What follows is a table of 8 films that contain aluminium with their electron affinity, minimum direct gap and ionisation energy, each value calculated with r2SCAN+D3(BJ) in VASP. Before these calculations, the structures were relaxed with PBE.

| crystal | crystal structure | film | electron affinity (eV) | minimum direct gap (eV) | ionisation energy (eV) |
|---|---|---|---|---|---|
| Al3AsP2(100) | I-4m2 | 7.9 Å | 4.26 | 1.993 | 5.85 |
| Al2Ga3P5(11-20) | R3m | 7.8 Å | 4.18 | 1.916 | 5.79 |
| AlCuS2(110) | I-42d | 7.5 Å | 3.64 | 2.262 | 5.67 |
| AlAs(10-10) | wurtzite | 14.0 Å | 3.78 | 2.016 | 5.61 |
| AlIn2AsP2(11-20) | P3m1 | 10.4 Å | 4.13 | 1.616 | 5.52 |
| Al4SbAsP2(11-20) | R3m | 8.1 Å | 4.22 | 1.485 | 5.40 |
| Al2CS(11-20) | R3m | 10.4 Å | 3.67 | 1.276 | 4.90 |
| AlGa4Sb5(11-20) | R3m | 8.8 Å | 3.99 | 1.185 | 4.82 |

The ionisation energy and the minimum direct gap broadly go together here, so that a higher ionisation energy usually comes with a larger minimum direct gap. Al3AsP2(100) and AlCuS2(110) go against the trend. With an ionisation energy of 5.85 eV, Al3AsP2(100) lies above AlCuS2(110) at 5.67 eV, while its minimum direct gap is smaller, at 1.993 eV against 2.262 eV. The ionisation energy ranges from 4.82 eV for AlGa4Sb5(11-20) up to 5.85 eV for Al3AsP2(100). The 4 crystals that contain phosphorus have a mean ionisation energy of 5.64 eV, while the others average 5.25 eV.